**Calculated elastic constant C12 and maximum zone-centre phonon frequency without LO shift of crystals that contain aluminium**

The table lists the elastic constant C12 and maximum zone-centre phonon frequency without LO shift of 10 crystals that contain aluminium, as calculated with PET-OMAD-S in UPET.

\begin{tabular}{lrrr}
\hline
crystal & structure & C12 (GPa) & max. phonon at Γ, no LO shift (cm⁻¹) \\
\hline
SrAl2H2 & P-3m1 & 34.3 & 1278.26 \\
LiAlC & P6\_3/mmc & 146.6 & 746.20 \\
GaAlN2 & I-42d & 145.4 & 703.75 \\
NaAlS2 & I-42d & 27.5 & 444.27 \\
AlGaIn4P6 & P3m1 & 51.9 & 423.30 \\
AlGa2InP4 & P-42m & 58.4 & 411.67 \\
Al6SbAs4P & R3 & 48.1 & 403.98 \\
AlAg & R-3m & 77.6 & 329.76 \\
Ta6AlSb & Pm-3 & 102.2 & 274.10 \\
ZnAl2Pt & P-3m1 & 61.7 & 269.00 \\
\hline
\end{tabular}

The maximum zone-centre phonon frequency without LO shift and the elastic constant C12 do not appear to be related in any clear way here. The maximum zone-centre phonon frequency without LO shift is highest for SrAl2H2 and lowest for ZnAl2Pt, with values of 1278.26 cm⁻¹ and 269.00 cm⁻¹ respectively.